This table holds the band gaps for 9 crystals of space group P-4m2 that contain oxygen. None of it is measured: the numbers were computed with PBEsol, using FLEUR. The mean atomic mass is not a calculated result. It follows directly from the formula. The band gaps here come from PBEsol, which usually gives values below the measured ones.

```
crystal    mean atomic mass (u)  band gap (eV)
ScNbO4                       34          1.849
ZrTiO4                       34          2.383
YNbO4                        41          1.659
ZrHfTi2O8                    41          2.252
HfSiO4                       45          2.192
LaNbO4                       49          1.355
TaVO4                        49          0.000
CdCuO2                       52          0.000
HfNbO4                       56          0.000
```

Where the mean atomic mass is higher, the band gap is usually smaller. Take ZrHfTi2O8 (mean atomic mass 41 u, band gap 2.252 eV) and ScNbO4 (mean atomic mass 34 u, band gap 1.849 eV). The first has the higher mean atomic mass, but its band gap is larger, which goes against the trend. Each step down the group in ScNbO4 1.849 eV, YNbO4 1.659 eV, LaNbO4 1.355 eV brings a lower value of the band gap.